## The Debye temperature, shear modulus and Poisson's ratio of crystals that contain silicon from calculation

For 8 crystals that contain silicon I computed the Debye temperature, shear modulus and Poisson's ratio with MACE-MPA-0. The calculations were carried out in MACE, and the table summarizes the results.

| crystal | elastic Debye temperature (K) | shear modulus (GPa) | Poisson's ratio |
|---|---|---|---|
| Cd4SiSnO8 (P2/m) | 369.91 | 45.4 | 0.353 |
| SiGe3N4O2 (P1) | 539.24 | 61.9 | 0.233 |
| V12GaSi3 (Fm-3) | 474.94 | 69.1 | 0.300 |
| Ni7PtSi8 (Cm) | 459.87 | 70.7 | 0.313 |
| Ti2SiGe (P2_1/c) | 504.49 | 75.9 | 0.277 |
| HfTaSi (Ima2) | 352.43 | 93.3 | 0.288 |
| ZrTa3Si4 (Cmc2_1) | 411.90 | 95.5 | 0.274 |
| ZrHfCo4Si4 (Cmmm) | 507.53 | 100.9 | 0.273 |

The Poisson's ratio and the Debye temperature broadly run against each other in this table. A higher Poisson's ratio usually comes with a lower Debye temperature. The trend breaks down for V12GaSi3 relative to ZrTa3Si4. Its Poisson's ratio is higher, at 0.300 against 0.274, but its Debye temperature is higher, at 474.94 K against 411.90 K. The crystals ZrTa3Si4 and ZrHfCo4Si4 have nearly the same Poisson's ratio, 0.274 and 0.273, yet their Debye temperatures differ clearly, 411.90 K against 507.53 K. The Poisson's ratio ranges from 0.233 for SiGe3N4O2 to 0.353 for Cd4SiSnO8.